## Films that contain phosphorus: ionisation energy, electron affinity and minimum direct gap

Below are the calculated ionisation energy, electron affinity and minimum direct gap of 8 films that contain phosphorus. The calculations used LDA as implemented in GPAW 26.7.0. The crystal structures used here had been relaxed beforehand with PBEsol.

| crystal | crystal structure | film | ionisation energy (eV) | electron affinity (eV) | minimum direct gap (eV) |
|---|---|---|---|---|---|
| Al2GaP2N(100) | Imm2 | 7.2 Å | 5.41 | 4.8 | 0.6 |
| AlGaInP3(010) | Imm2 | 7.9 Å | 5.55 | 4.4 | 1.5 |
| AlGa2As2P(010) | Imm2 | 17.8 Å | 5.24 | 4.4 | 1.4 |
| GaP(10-10) | wurtzite | 13.3 Å | 5.37 | 4.1 | 1.5 |
| AlIn2P3(010) | Cc | 6.1 Å | 5.51 | 5.0 | 0.8 |
| Al2GaP3(010) | Imm2 | 5.8 Å | 5.63 | 5.1 | 0.6 |
| In3SbP2(11-20) | P3m1 | 6.5 Å | 5.12 | 4.7 | 0.5 |
| Ga2AsP(11-20) | P3m1 | 3.9 Å | 5.72 | 3.9 | 1.9 |

Among these crystals, Ga2AsP(11-20) has the largest minimum direct gap, 1.9 eV, and In3SbP2(11-20) has the smallest, 0.5 eV. There is a general tendency for a larger minimum direct gap to go with a smaller electron affinity. The comparison of AlIn2P3(010) with In3SbP2(11-20) runs against the tendency: the minimum direct gap of AlIn2P3(010) is larger (0.8 eV against 0.5 eV), whereas its electron affinity is larger (5.0 eV against 4.7 eV).